Computed net spin moments per atom for crystals of three elements

Using r2SCAN in VASP, we calculated the net spin moments per atom of 9 crystals of three elements, and the results are collected in the table below. Before any of these values were calculated, the structures were relaxed using PBE+U. The mean atomic mass needs no calculation of this kind, as it follows from the formula alone.

| crystal | structure | net moment per atom (μB) | mean atomic mass (u) |
|---|---|---|---|
| Rb6Cr2O7 | P2_1/c | 0.000 | 48.6 |
| Cs4V5O12 | P-3m1 | 0.238 | 46.6 |
| V2InO4 | I4_1/amd | 0.000 | 40.1 |
| MnCo7O12 | P-1 | 0.100 | 33.0 |
| MgCo2O3 | Immm | 0.000 | 31.7 |
| NbCoF7 | P2_1/m | 0.333 | 31.6 |
| Ca5V5O14 | P1 | 0.292 | 28.3 |
| CaNiF5 | C2/c | 0.072 | 27.7 |
| CrSO4 | Pnma | 0.000 | 24.7 |

Plotting the net spin moment per atom against the mean atomic mass for these crystals would give a scatter with no clear trend. MgCo2O3 and NbCoF7 have almost the same mean atomic mass, 31.7 u and 31.6 u, yet their net spin moment per atom differs clearly: 0.000 μB against 0.333 μB.